## Results: substitution energy and change in volume per atom for point defects in crystals that contain manganese

I ran PBEsol calculations in GPAW 26.7.0 for 12 point defects in crystals that contain manganese and collected their substitution energy and change in volume per atom in the table below.

| crystal | crystal structure | defect | substitution energy (eV) | change in volume (%) |
|---|---|---|---|---|
| Na14Mn2O9 | P-3 | As-doped, cell of 25 atoms | 3.928 | 11.355 |
| MnSe | R-3m | Sb-doped, cell of 28 atoms | 1.934 | 0.440 |
| MnF2 | P4_2/mnm | Ni-doped, cell of 24 atoms | 1.656 | -2.376 |
| MnAlCoSi | F-43m | Ge-doped, cell of 32 atoms | 0.960 | 0.718 |
| MnGaCo2 | Heusler | Cu-doped, cell of 32 atoms | 0.876 | 0.168 |
| MnGeO3 | R-3 | In-doped, cell of 40 atoms | 0.753 | 1.010 |
| MnS | R-3m | Fe-doped, cell of 28 atoms | 0.730 | -1.210 |
| MnZnS2 | P3m1 | Fe-doped, cell of 36 atoms | 0.717 | -0.967 |
| Mn2B | I4/mcm | P-doped, cell of 24 atoms | 0.572 | 2.853 |
| MnGa4 | Im-3m | Ge-doped, cell of 30 atoms | 0.407 | 0.021 |
| BaMn2As2 | I4/mmm | La-doped, cell of 25 atoms | 0.224 | -2.900 |
| MnB2 | P6/mmm | Hf-doped, cell of 24 atoms | -0.892 | 4.711 |

As-doped Na14Mn2O9 has the highest substitution energy in the table, 3.928 eV, and Hf-doped MnB2 has the lowest substitution energy, -0.892 eV. There is no clear tendency linking substitution energy and change in volume per atom among these entries.